## Table: volume per atom, formation energy and net spin moment per atom for crystals that contain gold

The table below lists the volume per atom, formation energy and net spin moment per atom of 8 crystals that contain gold, which I calculated with PBE+U in VASP. The mean atomic mass in the table is not a result of the calculations. It follows directly from the formula.

```
crystal             volume per atom (Å³)  formation energy (eV/atom)  net moment per atom (μB)  mean atomic mass (u)
Sr2GdAu8Sn3 (Pnnm)                 23.60                       −0.54                      0.52                 161.7
Eu3Au14Bi (P3m1)                   21.40                       −0.43                      1.17                 190.1
Gd2AuSi3 (Fmmm)                    20.44                       −0.76                      0.00                  99.3
Ba4MnAuO6 (Cmcm)                   18.91                       −2.39                      0.33                  74.8
VAgAu2O4 (C2/c)                    17.08                       −1.13                      0.00                  77.1
FeNiAu2F7 (Imma)                   14.02                       −1.75                      0.27                  58.3
CoAuSnF7 (Cmcm)                    14.01                       −2.12                      0.00                  50.8
Li3Ni2AuO4 (Fddd)                  11.68                       −1.24                      0.00                  39.9
```

On the whole, crystals with a larger volume per atom also have a larger net spin moment per atom, though the rule is not strict. Not every pair fits. For Gd2AuSi3 and FeNiAu2F7 the volume per atom is 20.44 Å³ and 14.02 Å³, the net spin moment per atom 0.00 μB and 0.27 μB, so Gd2AuSi3 has the smaller net spin moment per atom in spite of its larger volume per atom.

I should add that calculations of this kind cannot show whether every crystal here can be made. Some exist only on paper.